Calculated maximum atomic spin moment and maximum gap near the Fermi level for point defects in crystals that contain silicon

Using CP2K 2026.2 with PBE+D3, the maximum atomic spin moment and maximum gap near the Fermi level were calculated for 10 point defects in crystals that contain silicon, and the results are collected in the table below. The crystal structures used here had been relaxed beforehand with a different method, PBE.

<table>
<tr><th>crystal</th><th>crystal structure</th><th>defect</th><th>max. spin moment of an atom (μB)</th><th>max. gap near the Fermi level (eV)</th></tr>
<tr><td>Si3N4</td><td>I-43d</td><td>C-doped, cell of 28 atoms</td><td>0.787</td><td>2.28</td></tr>
<tr><td>Si3GeO8</td><td>C2</td><td>Si vacancy (site 2 of 2), cell of 23 atoms</td><td>0.976</td><td>2.79</td></tr>
<tr><td>Si2GeO6</td><td>C2</td><td>25% Al</td><td>0.279</td><td>3.88</td></tr>
<tr><td>BaSi6N8</td><td>Imm2</td><td>C-doped, cell of 30 atoms</td><td>0.779</td><td>1.85</td></tr>
<tr><td>Si5GeN8</td><td>I-4</td><td>Si vacancy (site 1 of 2), cell of 27 atoms</td><td>0.787</td><td>2.65</td></tr>
<tr><td>Ge2SiN4</td><td>I-42d</td><td>O-doped, cell of 28 atoms</td><td>0.623</td><td>1.07</td></tr>
<tr><td>Zn2SiO4</td><td>I-42d</td><td>Si vacancy, cell of 27 atoms</td><td>0.863</td><td>1.58</td></tr>
<tr><td>Si2GeN4</td><td>Cc</td><td>Si vacancy (site 1 of 2), cell of 27 atoms</td><td>0.770</td><td>2.01</td></tr>
<tr><td>Si3Ge3N8</td><td>Pm</td><td>6.25% C</td><td>0.849</td><td>1.76</td></tr>
<tr><td>SiGe2PbO8</td><td>C2</td><td>6.25% N</td><td>1.000</td><td>1.66</td></tr>
</table>

Knowing the maximum gap near the Fermi level of a crystal here does not say much about its maximum atomic spin moment.